# Calculated net spin moment per atom and band gap on the k-point mesh of crystals that contain vanadium

This report covers 13 crystals that contain vanadium. Their net spin moment per atom and band gap on the k-point mesh were obtained from r2SCAN calculations carried out in VASP and are given in the following table. All calculations start from structures that had previously been relaxed with PBE+U. Gaps under 0.1 eV are given as zero. The mean atomic mass listed in the table is not a result of the calculations but follows directly from the chemical formula.

```
crystal             mean atomic mass (u)  net moment per atom (μB)  gap on the k-point mesh (eV)
K4Zr3V2O12 (P-3m1)                 34.47                     0.095                           0.8
V2Mn2O7 (C2/m)                     29.43                     0.908                           0.8
Li5VNi4O10 (R-3m)                  24.02                     0.300                           0.0
ScVO2F2 (C2/c)                     27.65                     0.333                           0.8
Lu3VAl5O14 (P321)                  40.64                     0.043                           0.5
V3AsO7 (R3m)                       30.89                     0.546                           0.8
VAgF4 (C2/c)                       39.13                     0.333                           0.9
VAg8O6 (P6_3cm)                    67.33                     0.000                           0.0
V2Ni2Au2O11 (C2/m)                 46.42                     0.133                           0.0
V2Ni2AgO8 (P2_1/c)                 35.01                     0.384                           0.4
VTl2SiO5 (P4/nmm)                  63.09                     0.108                           0.0
Cs2KVF7 (P4/mbm)                   44.44                     0.091                           0.8
Sr2VSbO6 (P-1)                     44.39                     0.000                           0.8
```

The table shows a tendency for the net spin moment per atom to decrease as the mean atomic mass increases, though not without exceptions. This does not hold for V3AsO7 and Li5VNi4O10. The mean atomic mass is 30.89 u for V3AsO7 and 24.02 u for Li5VNi4O10, while the net spin moment per atom is 0.546 μB and 0.300 μB, so the net spin moment per atom of V3AsO7 is larger.